Table of band gaps for crystals of space group P1

The table below lists the band gaps of 14 crystals of space group P1, calculated with r2SCAN in VASP. The calculations start from structures previously relaxed with PBEsol. The chemical formula fixes the mean atomic mass, so this quantity requires no calculation.

```
crystal         band gap (eV)  mean atomic mass (u)
SiSn                     0.00                  73.4
Hg4Te2SeS                0.00                 146.1
Si20Ge2SnPb              0.34                  43.0
Si8GeSn                  0.74                  41.6
Fe4Sb3AsS4               0.80                  66.0
Al3Ga2InAs4P2            1.38                  58.1
Al3Ga2InAs3P3            1.47                  54.4
YAl2Ga2InN6              2.40                  40.1
Y2TaNbO8                 3.16                  48.3
Mg4Si2GeSnN8             3.35                  28.5
K3NaH4S4                 3.48                  22.7
ZrHf3O8                  4.40                  62.9
HfSiCO6                  5.28                  35.0
NaCa2LiSi2H2O8           5.46                  18.5
```

Crystals with a larger band gap generally have a lower mean atomic mass. Against this tendency, the mean atomic mass of ZrHf3O8 is higher than that of Si8GeSn, 62.9 u as opposed to 41.6 u, even though ZrHf3O8 has the larger band gap of the two (4.40 eV as opposed to 0.74 eV). Taken as a group, the 4 crystals that contain oxygen average 4.58 eV in band gap. The others average 1.40 eV.